Crystals of space group P4mm compared by minimum direct gap and mean nearest-neighbour distance

The minimum direct gap and mean nearest-neighbour distance shown here were calculated for 7 crystals of space group P4mm with VASP 6.6.1 at the rev-vdW-DF2 level. Mean atomic masses are taken from the formulas, not from the calculations.

<table>
<tr><th>crystal</th><th>minimum direct gap (eV)</th><th>mean nearest-neighbour distance (Å)</th><th>mean atomic mass (u)</th></tr>
<tr><td>SrTiO3</td><td>2.3</td><td>2.088</td><td>37</td></tr>
<tr><td>MgPb3O4</td><td>1.9</td><td>2.223</td><td>89</td></tr>
<tr><td>MgPb2O3</td><td>1.9</td><td>2.183</td><td>81</td></tr>
<tr><td>SnPb3O4</td><td>1.9</td><td>2.302</td><td>101</td></tr>
<tr><td>CaZnSn2O4</td><td>1.8</td><td>2.156</td><td>51</td></tr>
<tr><td>CdSn3O4</td><td>1.2</td><td>2.230</td><td>67</td></tr>
<tr><td>CdSn5O6</td><td>1.1</td><td>2.233</td><td>67</td></tr>
</table>

Crystals with larger mean nearest-neighbour distances mostly have higher mean atomic masses as well. The trend does not always hold. CdSn5O6 has a larger mean nearest-neighbour distance than MgPb3O4 (2.233 Å against 2.223 Å), yet its mean atomic mass is lower: 67 u compared with 89 u. At 2.302 Å, the mean nearest-neighbour distance of SnPb3O4 is the largest in the table. At 2.088 Å, that of SrTiO3 is the smallest.